### Table of maximum zone-centre phonon frequency without LO shift, formation energy and bulk modulus for crystals that contain molybdenum

Using UPET with PET-OMat-S+D3(BJ), we calculated the maximum zone-centre phonon frequency without LO shift, formation energy and bulk modulus for 13 crystals that contain molybdenum. The table shows what came out.

<table>
<tr><th>crystal</th><th>max. phonon at Γ, no LO shift (cm⁻¹)</th><th>formation energy (eV/atom)</th><th>bulk modulus (GPa)</th></tr>
<tr><td>WMoTe4 (P-6m2)</td><td>286.82</td><td>−0.181</td><td>51</td></tr>
<tr><td>WMoTe2Se2 (P-6m2)</td><td>336.12</td><td>−0.358</td><td>55</td></tr>
<tr><td>Mo4TeSe7 (Cm)</td><td>345.18</td><td>−0.626</td><td>54</td></tr>
<tr><td>WMo2Se6 (Cm)</td><td>336.77</td><td>−0.641</td><td>55</td></tr>
<tr><td>WMoSe2S2 (Pm)</td><td>428.39</td><td>−0.797</td><td>61</td></tr>
<tr><td>Mo2TeSeS2 (Cm)</td><td>431.96</td><td>−0.729</td><td>61</td></tr>
<tr><td>Mo2TeSe3 (Cm)</td><td>336.07</td><td>−0.574</td><td>57</td></tr>
<tr><td>Mo3TeSe4S (Cm)</td><td>398.38</td><td>−0.659</td><td>53</td></tr>
<tr><td>MoTeSe (Pnma)</td><td>322.25</td><td>−0.470</td><td>54</td></tr>
<tr><td>WMoTeS3 (Pm)</td><td>427.78</td><td>−0.760</td><td>56</td></tr>
<tr><td>WMo3Se2S6 (Cm)</td><td>447.13</td><td>−0.911</td><td>56</td></tr>
<tr><td>WMoSi4 (P2)</td><td>447.34</td><td>−0.495</td><td>226</td></tr>
<tr><td>Mo3TeSeS4 (Cm)</td><td>437.77</td><td>−0.832</td><td>58</td></tr>
</table>

On the whole, the maximum zone-centre phonon frequency without LO shift goes up with the bulk modulus: where the bulk modulus is higher, the maximum zone-centre phonon frequency without LO shift tends to be higher too. Not every pair fits. Mo2TeSe3 has a bulk modulus of 57 GPa and Mo3TeSe4S one of 53 GPa, so the bulk modulus of Mo2TeSe3 is higher, but the maximum zone-centre phonon frequency without LO shift of Mo2TeSe3 is lower: 336.07 cm⁻¹, compared with 398.38 cm⁻¹ for Mo3TeSe4S. The 10 crystals that contain selenium have a mean bulk modulus of 56 GPa, the others one of 111 GPa.